### Calculated distance to the site's neighbours, change in volume per atom and substitution energy of tungsten-doped crystals

The table below lists the distance to the site's neighbours, change in volume per atom and substitution energy of 12 tungsten-doped crystals, calculated with r2SCAN in the unnamed code.

| crystal | crystal structure | defect | mean distance to neighbours (Å) | change in volume (%) | substitution energy (eV) |
|---|---|---|---|---|---|
| CaF2 | fluorite | W-doped, cell of 24 atoms | 2.41 | 1.6 | 10.864 |
| Lu8Te | P-62m | W-doped, cell of 27 atoms | 3.42 | -2.6 | 2.434 |
| CoSi | P2_13 | W-doped, cell of 32 atoms | 2.60 | 3.2 | 2.422 |
| Zr2Ta5C7 | C2/m | W-doped, cell of 28 atoms | 2.25 | -0.5 | 1.909 |
| Mg3Nb6O11 | P-3m1 | W-doped, cell of 40 atoms | 2.10 | -0.5 | 1.819 |
| Cu2ZnSnSe4 | I-42m | W-doped, cell of 32 atoms | 2.44 | -1.2 | 1.768 |
| Zr3NbC2N2 | R-3m | W-doped, cell of 32 atoms | 2.24 | -0.7 | 1.542 |
| TiSi | Cmmm | W-doped, cell of 32 atoms | 2.73 | 0.0 | 1.396 |
| Nb6AsP5 | C2 | W-doped, cell of 60 atoms | 2.52 | -0.4 | 1.244 |
| ZrHfC | Pmn2_1 | W-doped, cell of 24 atoms | 2.15 | -1.9 | 0.894 |
| VIr3 | Cu3Au type | W-doped, cell of 32 atoms | 2.71 | 0.6 | 0.799 |
| HfV2 | cubic Laves | W-doped, cell of 24 atoms | 2.60 | 1.0 | -0.741 |

The distance to the site's neighbours ranges from 2.10 Å for W-doped Mg3Nb6O11 to 3.42 Å for W-doped Lu8Te. Sorting the crystals by change in volume per atom does not bring out any consistent trend in the distance to the site's neighbours. The mean distance to the site's neighbours is 2.21 Å for the 3 crystals that contain zirconium and 2.61 Å for all other crystals in the table.